Listed are 16 films with (11-20) faces with their work function and density of states near the Fermi level, as calculated by PBE in VASP 6.6.1.

| crystal | crystal structure | film | work function (eV) | DOS within 0.2 eV of the Fermi level (states/eV per atom) |
|---|---|---|---|---|
| Ir(11-20) | hcp | 8.3 Å | 5.0 | 1.191 |
| CoNiAs2(11-20) | P-3m1 | 9.0 Å | 5.0 | 0.616 |
| AgAu(11-20) | WC type | 4.4 Å | 4.9 | 0.276 |
| NiPd(11-20) | R-3m | 5.4 Å | 4.7 | 1.760 |
| Mo5Ge2C3(11-20) | – | 7 Å, Ge at the surface | 4.6 | 0.635 |
| Al5W2(11-20) | – | 10 Å, W at the surface | 4.6 | 0.604 |
| Al3CuIr(11-20) | P3m1 | 4.2 Å | 4.6 | 0.638 |
| TiBeB(11-20) | P-6m2 | 8.2 Å | 4.3 | 0.571 |
| Sb(11-20) | R-3m | 8.8 Å | 4.3 | 0.223 |
| AlAg(11-20) | R-3m | 10.4 Å | 4.2 | 0.385 |
| MoN(11-20) | P6_3/mmc | 7.1 Å | 4.2 | 0.612 |
| Al(11-20) | – | 10 Å, Al at the surface | 4.1 | 0.505 |
| Nb2InN3(11-20) | – | 9 Å, In at the surface | 3.9 | 0.299 |
| TaCu(11-20) | WC type | 9.8 Å | 3.7 | 0.818 |
| TiAl4(11-20) | R-3m | 8.8 Å | 3.7 | 0.717 |
| Zr2Hf2N3(11-20) | R3m | 4.8 Å | 3.3 | 0.724 |

The highest density of states near the Fermi level in the table is found for NiPd(11-20) (1.760 states/eV per atom), the lowest for Sb(11-20) (0.223 states/eV per atom). The work function and the density of states near the Fermi level do not appear to be related in any clear way here.